Table: ionisation energy and electron affinity of films with (110) faces

Here are ionisation energy and electron affinity for 15 films with (110) faces. None of these are measured. They were calculated with PBEsol in GPAW 26.7.0. These calculations start from structures relaxed with r2SCAN.

| crystal | crystal structure | film | ionisation energy (eV) | electron affinity (eV) |
|---|---|---|---|---|
| TiRhAs(110) | half-Heusler | 10.3 Å | 4.2 | 4.158 |
| Na2Se(110) | antifluorite | 4.8 Å | 4.4 | 2.231 |
| InSb(110) | zinc blende | 11.7 Å | 4.5 | 3.873 |
| ZnSnSb2(110) | I-42d | 8.9 Å | 4.5 | 4.344 |
| MgPb2Te2Se(110) | I4mm | 6.3 Å | 4.7 | 4.039 |
| GaAs(110) | zinc blende | 10.2 Å | 4.9 | 4.111 |
| CaC2(110) | I4/mmm | 8.1 Å | 5.0 | 3.458 |
| MgTe(110) | rock salt | 8.4 Å | 5.0 | 4.081 |
| BeSiAs2(110) | I-42d | 11.3 Å | 5.1 | 4.632 |
| LiInO2(110) | I4_1/amd | 6.1 Å | 5.5 | 3.872 |
| AlN(110) | zinc blende | 6.2 Å | 5.7 | 3.223 |
| Li3ICl2(110) | I4/mmm | 13.7 Å | 6.2 | 1.389 |
| LiCl(110) | rock salt | 8.9 Å | 6.3 | 1.248 |
| Cd2Sn3O8(110) | C2/m | 10.9 Å | 6.7 | 5.676 |
| HfSnO4(110) | I4_1md | 7.2 Å | 7.8 | 5.555 |

In this table, electron affinity and ionisation energy show no clear relation.